Films that contain indium, electron affinity, minimum direct gap, surface energy and mean nearest-neighbour distance

For each of 9 films that contain indium, the electron affinity, minimum direct gap, surface energy and mean nearest-neighbour distance were calculated with PBEsol, using GPAW, and are entered in the table.

```
crystal          crystal structure    film  electron affinity (eV)  minimum direct gap (eV)  surface energy (J/m²)  mean nearest-neighbour distance (Å)
GaInBAs3(11-20)               P3m1   5.8 Å                    4.27                    0.509                  0.337                                 2.25
GaInSb2(11-20)                P3m1   4.4 Å                    3.82                    1.273                  0.382                                 2.65
InAs(10-10)               wurtzite  11.1 Å                    4.29                    0.581                  0.476                                 2.60
In4AsP3(010)                    Cm  10.5 Å                    4.05                    1.189                  0.580                                 2.53
In3As2P(100)                 I-4m2   6.4 Å                    4.62                    0.925                  0.636                                 2.58
AlInAsP(11-20)                P3m1   8.2 Å                    3.88                    1.754                  0.657                                 2.41
AlInSbP(11-20)                 R3m   6.4 Å                    4.81                    0.414                  0.669                                 2.47
AlIn2As3(100)                I-4m2   6.3 Å                    4.78                    0.729                  0.674                                 2.55
In2O3(0001)                   R-3c  12.1 Å                    5.09                    1.299                  1.222                                 2.09
```

The largest electron affinity in the table is that of In2O3(0001) (5.09 eV), the smallest that of GaInSb2(11-20) (3.82 eV). Where the electron affinity is larger, the surface energy tends to be higher as well. Against the trend, InAs(10-10) has a surface energy of 0.476 J/m², lower than the 0.657 J/m² of AlInAsP(11-20), even though its electron affinity of 4.29 eV is larger than the 3.88 eV of AlInAsP(11-20).